Crystals of space group C2/m that contain chlorine: density and volume per atom

The table lists the density and volume per atom of 6 crystals of space group C2/m that contain chlorine, calculated with AM05 in SIESTA.

| crystal | density (g/cm³) | volume per atom (Å³) |
|---|---|---|
| MgH4Cl2O2 | 1.803 | 13.4 |
| Na3Li2Cl5 | 2.092 | 20.6 |
| Na3In2Cl5 | 2.951 | 26.8 |
| Na3Ag2Cl5 | 3.534 | 21.7 |
| BaLa2Cl8 | 3.895 | 27.1 |
| BaBi2Cl8 | 4.816 | 26.3 |

The volume per atom generally follows the density. A higher density usually comes with a larger volume per atom, though not in every case. The trend does not hold everywhere. Compared with Na3In2Cl5, Na3Ag2Cl5 has a higher density (3.534 g/cm³ against 2.951 g/cm³), but its volume per atom is smaller (21.7 Å³ against 26.8 Å³). A crystal's density is its mean atomic mass over its volume per atom. If the mass is given in u and the volume in Å³, the factor 1.6605 converts the result to g/cm³. Of the crystals in the table, BaLa2Cl8 has the largest volume per atom at 27.1 Å³, and MgH4Cl2O2 has the smallest, at 13.4 Å³.